### Table of interlayer binding energy and density of states near the Fermi level for sheets that contain selenium

Below are 11 sheets that contain selenium. For each one, GPAW 26.7.0 calculations at the PBE+D3(BJ) level give the interlayer binding energy and density of states near the Fermi level shown.

| crystal | form | binding energy of the two layers (J/m²) | DOS within 0.2 eV of the Fermi level (states/eV per atom) |
|---|---|---|---|
| Pt2TeSe | parallel, Se over Te | 0.63 | 0.507 |
| NbSeS | parallel, Se over a hollow | 0.57 | 0.894 |
| TaSe2 | parallel, Se over a hollow | 0.56 | 0.788 |
| NbSe2 | turned 180°, Se over Nb | 0.54 | 0.891 |
| NbTeSe | turned 180°, Se over Te | 0.41 | 1.031 |
| SnTeSe | parallel, Te over Te | 0.40 | 0.312 |
| TiTeSe | parallel, Se over Te | 0.36 | 0.436 |
| TiSe2 | parallel, Se over Se | 0.36 | 0.289 |
| InAuSe2 | turned 180°, Au over Se | 0.35 | 0.154 |
| TiSeS | parallel, Se over S | 0.35 | 0.245 |
| ZrTeSe | parallel, Se over Te | 0.30 | 0.250 |

In general, a higher density of states near the Fermi level goes with a higher interlayer binding energy in this table. The tendency breaks for NbTeSe and Pt2TeSe. With 1.031 states/eV per atom against 0.507 states/eV per atom, the density of states near the Fermi level of NbTeSe is higher, yet its interlayer binding energy (0.41 J/m²) is lower than that of Pt2TeSe (0.63 J/m²).